Calculations with rSCAN in GPAW give the density of states near the Fermi level, mean nearest-neighbour distance and density of the 6 crystals that contain nickel listed in the table below. The mean atomic mass needs no calculation of this kind, since the formula determines it.

| crystal | DOS within 0.2 eV of the Fermi level (states/eV per atom) | mean nearest-neighbour distance (Å) | mean atomic mass (u) | density (g/cm³) |
|---|---|---|---|---|
| Ni2PdPtSi2 (P3m1) | 0.359 | 2.31 | 79.2 | 9.81 |
| NiMoSi (half-Heusler) | 0.439 | 2.41 | 60.9 | 7.01 |
| ScNi2 (cubic Laves) | 0.680 | 2.56 | 54.1 | 6.73 |
| Ni2SeS (P3m1) | 0.883 | 2.19 | 57.1 | 5.58 |
| NiReAs (half-Heusler) | 1.091 | 2.43 | 106.6 | 12.00 |
| VNiSi (half-Heusler) | 1.161 | 2.36 | 45.9 | 5.65 |

- The highest density in the table belongs to NiReAs (12.00 g/cm³), the lowest to Ni2SeS (5.58 g/cm³).
- The density tends to follow the mean atomic mass. Crystals whose mean atomic mass is higher mostly show a higher density, though not in every case.
- One departure from the rule is found in Ni2SeS, whose mean atomic mass of 57.1 u is higher than the 54.1 u of ScNi2, while its density of 5.58 g/cm³ is lower than the 6.73 g/cm³ of ScNi2.
- The lower density of Ni2SeS compared with ScNi2 comes from the space its atoms occupy. The volume per atom is 16.980 Å³ for Ni2SeS and 13.359 Å³ for ScNi2, and this outweighs the heavier atoms of Ni2SeS, since density is mean atomic mass over volume per atom.